The table below lists the mean nearest-neighbour distance and lattice parameter b of 11 crystals of space group Fmm2 that contain tin. All values were calculated with PET-MAD-S 1.6 using UPET.

```
crystal       mean nearest-neighbour distance (Å)   b (Å)
Si9Ge2Sn                                     2.38  11.777
Si9GeSn2                                     2.40  11.932
Si3Sn                                        2.42   9.677
SiGe2Sn                                      2.46   9.963
Si2Ge4SnPb                                   2.51   8.349
Cu12SiGeSn2                                  2.55  10.969
Au2HgSnTe2S2                                 2.56   8.786
K2HgSnTe2S2                                  2.70   9.079
Pd12Sn3Sb                                    2.77  11.639
Li5CdAg6Sn4                                  2.91  12.178
Ag12Sn3Sb                                    2.95  12.018
```

If we compare the mean nearest-neighbour distance with the lattice parameter b, no clear pattern appears in this set of crystals. The lattice parameter b ranges from 8.349 Å for Si2Ge4SnPb to 12.178 Å for Li5CdAg6Sn4.